### Crystals that contain tellurium: mean nearest-neighbour distance and formation energy

GPAW was used to calculate mean nearest-neighbour distance and formation energy at the PBE level for 18 crystals that contain tellurium, and the table reports the values obtained. The column for mean atomic mass is derived from the composition alone.

```
crystal       structure  mean atomic mass (u)  mean nearest-neighbour distance (Å)  formation energy (eV/atom)
Cd4TeSeS2          P3m1                    90                               2.6142                       −0.57
CrTe          NiAs type                    90                               2.8083                       −0.03
GeSb2Te2Se2       I-4m2                   104                               2.8977                       −0.06
GaInTeS              Pm                    86                               2.5522                       −0.39
Cu2HgSiTe4          I-4                   108                               2.6225                       −0.11
NiPd5Te6          P-3m1                   113                               2.7692                       −0.32
Ga2TeSe        P4_2/mcm                    87                               2.7410                       −0.33
NaCuTe2H2          Pccm                    57                               2.0129                       −0.10
Pd2TeSe           P-6m2                   105                               2.7397                       −0.30
GaInTeSe             C2                    98                               2.7210                       −0.35
V4AlTe8           F-43m                    96                               2.6389                       −0.37
TaTe4            P4/mcc                   138                               2.8956                       −0.25
Sc2GeTe4           Cmme                    96                               2.9202                       −0.81
Ge2TeS           P4/mmm                    76                               2.8765                       −0.06
Hg4Te3S           P-43m                   152                               2.7365                       −0.18
Cu3SiTe            Pmmm                    69                               2.4270                        0.30
Cd5HgTeSe2S3         Pm                    95                               2.6081                       −0.53
Ge3TeSeS           Imm2                    76                               2.6569                       −0.15
```

Mean atomic mass and formation energy do not follow each other in any evident way here.